### Work function, mean nearest-neighbour distance and surface energy of films with (0001) faces

For 10 films with (0001) faces, the table gives the work function, mean nearest-neighbour distance and surface energy. These values come from calculations with PBE, carried out in GPAW.

```
crystal	crystal structure	film	work function (eV)	mean nearest-neighbour distance (Å)	surface energy (J/m²)
Cs(0001)	hcp	13.2 Å	2.12	5.45	0.060
Te(0001)	P3_121	11.9 Å	5.37	3.10	0.322
Li(0001)	hcp	10.2 Å	3.37	2.97	0.521
Ag(0001)	hcp	12.0 Å	4.48	2.93	0.748
Li5Sn2(0001)	R-3m	19.8 Å	3.54	2.83	0.700
Mg3Au(0001)	P6_3/mmc	12.8 Å	3.32	2.77	0.869
Rh(0001)	hcp	17.5 Å	5.19	2.69	1.962
Zn(0001)	hcp	7.4 Å	4.34	2.66	0.354
TaSiGe(0001)	P3_212	11.2 Å	4.27	2.60	2.003
Al3Pt2(0001)	P-3m1	5.2 Å	4.41	2.57	1.381
```

There is an inverse tendency here: a higher surface energy usually comes with a smaller mean nearest-neighbour distance. The tendency does not always hold. For Ag(0001) the surface energy is 0.748 J/m², for Zn(0001) it is 0.354 J/m². The mean nearest-neighbour distance of Ag(0001) is 2.93 Å, which is larger than the 2.66 Å of Zn(0001).